### Crystals that contain iron compared by net spin moment per atom outside the frozen 4f shells, formation energy and volume per atom

This table covers 13 crystals that contain iron. Their net spin moment per atom outside the frozen 4f shells, formation energy and volume per atom were calculated in VASP at the PBE level. Mean atomic mass is set by the formula alone and is not a calculated quantity.

```
crystal,"net moment per atom, without frozen 4f (μB)",formation energy (eV/atom),mean atomic mass (u),volume per atom (Å³)
Dy6Fe6As12P5 (I-43m),0.354,-0.470,82,19.07
DyCr2Fe10 (Immm),1.326,-0.001,63,12.61
TbTmFe17 (R3m),1.983,-0.011,67,13.31
Er2Fe2RhSn5 (Ibam),0.268,-0.315,114,20.84
TbFeGe (P-6m2),0.091,-0.416,96,19.17
Er2Ga8Fe (P4/mmm),0.000,-0.434,86,18.03
Tb5Fe19B6 (P6/mmm),1.122,-0.253,64,12.64
Nd4InFe (F-43m),0.011,-0.140,125,27.95
ErV2Fe10 (Immm),1.275,-0.081,64,12.79
ErCr2Fe10 (Immm),1.318,-0.008,64,12.53
NdFe6Si6 (P6/mmm),0.000,-0.412,50,13.03
Sm2Ga2Fe15 (R-3m),1.508,-0.025,67,13.57
TbFe10Re2 (Immm),1.463,-0.035,84,13.14
```

As the net spin moment per atom outside the frozen 4f shells rises, the formation energy mostly rises too, though not in every case. Dy6Fe6As12P5 runs against this trend: its net spin moment per atom outside the frozen 4f shells is larger than that of Nd4InFe (0.354 μB against 0.011 μB), yet its formation energy, at -0.470 eV/atom, is lower than the -0.140 eV/atom of Nd4InFe. Here too the tendency fails, for TbTmFe17 and DyCr2Fe10. TbTmFe17 has the larger net spin moment per atom outside the frozen 4f shells (1.983 μB against 1.326 μB), and still its formation energy is lower (-0.011 eV/atom against -0.001 eV/atom for DyCr2Fe10). The highest formation energy in the table belongs to DyCr2Fe10 (-0.001 eV/atom), the lowest to Dy6Fe6As12P5 (-0.470 eV/atom). Compared with measurement, PBE usually gives slightly larger volumes and hence slightly lower densities.